Using PBE0 in VASP 6.6.1, we calculated the maximum gap near the Fermi level and maximum atomic spin moment of 10 point defects in crystals that contain oxygen, and the results are collected in the table below. Each structure had first been relaxed with PBE, a separate method from that used for the calculations themselves.

<table>
<tr><th>crystal</th><th>crystal structure</th><th>defect</th><th>max. gap near the Fermi level (eV)</th><th>max. spin moment of an atom (μB)</th></tr>
<tr><td>ZnCdO2</td><td>P3m1</td><td>Mn-doped, cell of 36 atoms</td><td>1.225</td><td>4.5</td></tr>
<tr><td>BiFeO3</td><td>R3c</td><td>F interstitial, cell of 31 atoms</td><td>1.931</td><td>4.2</td></tr>
<tr><td>Sr2LaFeO6</td><td>R-3</td><td>Ba-doped, cell of 30 atoms</td><td>2.640</td><td>3.0</td></tr>
<tr><td>Co3O4</td><td>Fd-3m</td><td>N interstitial, cell of 29 atoms</td><td>2.533</td><td>2.8</td></tr>
<tr><td>Sr2CaO3</td><td>P-3m1</td><td>16.7% N, −2.4% biaxial strain in the (0001) plane</td><td>1.377</td><td>0.7</td></tr>
<tr><td>AlInO3</td><td>P6_3/mmc</td><td>Al vacancy, cell of 29 atoms</td><td>2.574</td><td>0.6</td></tr>
<tr><td>Sr3Ti2O7</td><td>I4/mmm</td><td>Sr vacancy (12-fold site), cell of 23 atoms</td><td>2.252</td><td>0.4</td></tr>
<tr><td>Ca4ZnO5</td><td>I4/m</td><td>8.33% Ga</td><td>2.197</td><td>0.3</td></tr>
<tr><td>InCuO2</td><td>P6_3/mmc</td><td>In vacancy, cell of 31 atoms</td><td>0.782</td><td>0.3</td></tr>
<tr><td>LiTaO3</td><td>R3c</td><td>25% Hf</td><td>4.809</td><td>0.3</td></tr>
</table>

In this table, the maximum gap near the Fermi level does not rise or fall in any consistent way with the maximum atomic spin moment.